## Results for crystals of space group Fm-3m that contain oxygen: density and lattice parameter a

I ran SevenNet-l3i5 calculations in SevenNet for 7 crystals of space group Fm-3m that contain oxygen, and the table gives their density and lattice parameter a. I did not calculate the mean atomic mass. It comes directly from the chemical formula.

| crystal | density (g/cm³) | mean atomic mass (u) | a (Å) |
|---|---|---|---|
| Ba2TiMoO6 | 6.264 | 51.4 | 8.171 |
| MgPb2TeO6 | 8.355 | 66.2 | 8.075 |
| LaNbSn2O6 | 5.769 | 56.5 | 8.666 |
| SrCaTi2O6 | 4.417 | 31.9 | 7.832 |
| Sr2TiMoO6 | 5.347 | 41.5 | 8.019 |
| KLaZr2O6 | 5.169 | 45.6 | 8.371 |
| Ca2TiMoO6 | 4.276 | 32.0 | 7.921 |

Where the lattice parameter a is larger, the mean atomic mass is mostly higher too. KLaZr2O6 does not follow this: its lattice parameter a is larger than that of MgPb2TeO6 (8.371 Å against 8.075 Å), yet its mean atomic mass is lower (45.6 u against 66.2 u). Of the crystals in the table, LaNbSn2O6 has the largest lattice parameter a, at 8.666 Å, and SrCaTi2O6 has the smallest lattice parameter a, at 7.832 Å.

Calculations of this kind do not show whether all of these crystals can be made, and some of them exist only on paper.